**Table of formation energy and maximum atomic spin moment for crystals of space group Pnnm**

The table lists the formation energy and maximum atomic spin moment of 8 crystals of space group Pnnm, calculated with PBE+U in VASP. Unlike the other columns, the mean atomic mass comes from the formula alone.

```
crystal      formation energy (eV/atom)  max. spin moment of an atom (μB)  mean atomic mass (u)
Na2LiVO3                          -1.95                              1.75                    22
LiVCu2O3                          -1.40                              1.76                    33
Mg2CoB2O6                         -2.72                              2.71                    20
Fe3B2O6                           -2.15                              3.75                    26
K3MnB2O6                          -2.37                              3.82                    24
Mn2CoB2O6                         -2.31                              4.64                    26
Sr2EuCu8Pb3                       -0.07                              6.74                   104
SrGd2Tl2P4                        -0.80                              6.87                   104
```

Of these crystals, SrGd2Tl2P4 has the largest maximum atomic spin moment, at 6.87 μB, and Na2LiVO3 the smallest maximum atomic spin moment, at 1.75 μB. Crystals with a higher mean atomic mass mostly have a larger maximum atomic spin moment. Against this, LiVCu2O3 has a higher mean atomic mass than K3MnB2O6 (33 u against 24 u) but a smaller maximum atomic spin moment (1.76 μB against 3.82 μB).